Defect formation energy and maximum shift of a host atom of point defects in crystals that contain tin

Below are the defect formation energy and maximum shift of a host atom of 10 point defects in crystals that contain tin. The values are results of PBE calculations carried out with VASP 6.6.1.

```
crystal,crystal structure,defect,defect formation energy (eV),max. shift of a host atom (Å)
SiGe2Sn,R3m,"Ge-on-Si antisite, cell of 28 atoms",-0.16,0.054
CdPt2Sn,P-6m2,"Sn-on-Cd antisite, cell of 32 atoms",-0.89,0.070
SnPbTeSe2,–,"Se-on-Te antisite, sheet, cell of 35 atoms",-0.44,0.074
SiGeSn2,R3m,"Sn-on-Si antisite, cell of 28 atoms",-0.15,0.173
Si5Sn,P31m,"Si-on-Sn antisite, cell of 36 atoms",0.25,0.188
SnO2,I-42d,"H interstitial, cell of 25 atoms",-0.05,0.215
Si3Sn2C5,Cm,"Si-on-Sn antisite (site 1 of 2), cell of 30 atoms",-2.05,0.228
CuSnO2,Pm,"Cu vacancy (site 2 of 3), cell of 23 atoms",1.03,0.252
Ge3Sn3N8,R3,"N vacancy (next to 2 Ge and 1 Sn), cell of 27 atoms",1.07,0.345
Si2Ge3Sn,Imm2,"Ge vacancy (next to 2 Ge and 2 Si), cell of 29 atoms",2.71,0.468
```

The maximum shift of a host atom and the defect formation energy tend to increase together: crystals with a larger maximum shift of a host atom mostly have a higher defect formation energy. The trend is broken by the Si-on-Sn antisite in Si3Sn2C5 and the Ge-on-Si antisite in SiGe2Sn. With 0.228 Å, the Si-on-Sn antisite in Si3Sn2C5 has a larger maximum shift of a host atom than the Ge-on-Si antisite in SiGe2Sn with 0.054 Å, but the defect formation energy of the Si-on-Sn antisite in Si3Sn2C5 (-2.05 eV) is lower than that of the Ge-on-Si antisite in SiGe2Sn (-0.16 eV). Of all crystals in the table, the Ge vacancy in Si2Ge3Sn has the largest maximum shift of a host atom, at 0.468 Å. The Ge-on-Si antisite in SiGe2Sn has the smallest, at 0.054 Å.

The defects are neutral, and their energies are for atoms exchanged with the pure elements.